This table covers 12 point defects in crystals that contain antimony. The maximum atomic spin moment and gap between filled and empty levels shown for each were calculated with HSE06, with VASP as the code. For the structures, we relied on a prior relaxation with r2SCAN.

| crystal | crystal structure | defect | max. spin moment of an atom (μB) | gap between filled and empty levels (eV) |
|---|---|---|---|---|
| BiSb3Te2Se4 | – | Bi-on-Se antisite (site 2 of 4), sheet, cell of 20 atoms | 0.16 | 0.1 |
| Mg2BiSb3O12 | Cmm2 | Mg vacancy (site 1 of 2), cell of 35 atoms | 0.46 | 0.3 |
| MnSb2F12 | – | 25% Sn, sheet | 4.63 | 1.4 |
| Ti2GaPt2Sb | I-42d | V-doped, cell of 24 atoms | 1.81 | 1.1 |
| Mg6SbAs3 | Cm | Mg vacancy (site 1 of 6), cell of 29 atoms | 0.00 | 0.0 |
| InAlSb2 | R3m | Sb vacancy (next to 3 Al and 1 In), cell of 27 atoms | 0.07 | 0.0 |
| GaBSb2 | P-4m2 | B interstitial, cell of 33 atoms | 0.14 | 0.3 |
| Sb4Te3Se3 | – | Si-doped, sheet, cell of 20 atoms | 0.16 | 0.2 |
| SrZnSbF | P4/nmm | Zn interstitial, cell of 33 atoms | 0.00 | 0.0 |
| In4Sb3As | P-43m | Pb-doped, cell of 32 atoms | 0.04 | 0.0 |
| Al7Sb2P5 | R3m | Pb-doped, cell of 42 atoms | 0.11 | 0.0 |
| Li3SbS3 | R-3 | Si-doped, cell of 28 atoms | 0.26 | 1.8 |

As a rule of thumb for this table, the larger the maximum atomic spin moment, the larger the gap between filled and empty levels, although the trend is not strict. The trend does not hold for V-doped Ti2GaPt2Sb and Si-doped Li3SbS3. The maximum atomic spin moment is 1.81 μB for V-doped Ti2GaPt2Sb and 0.26 μB for Si-doped Li3SbS3, while the gap between filled and empty levels is 1.1 eV for V-doped Ti2GaPt2Sb, which is smaller than the 1.8 eV of Si-doped Li3SbS3.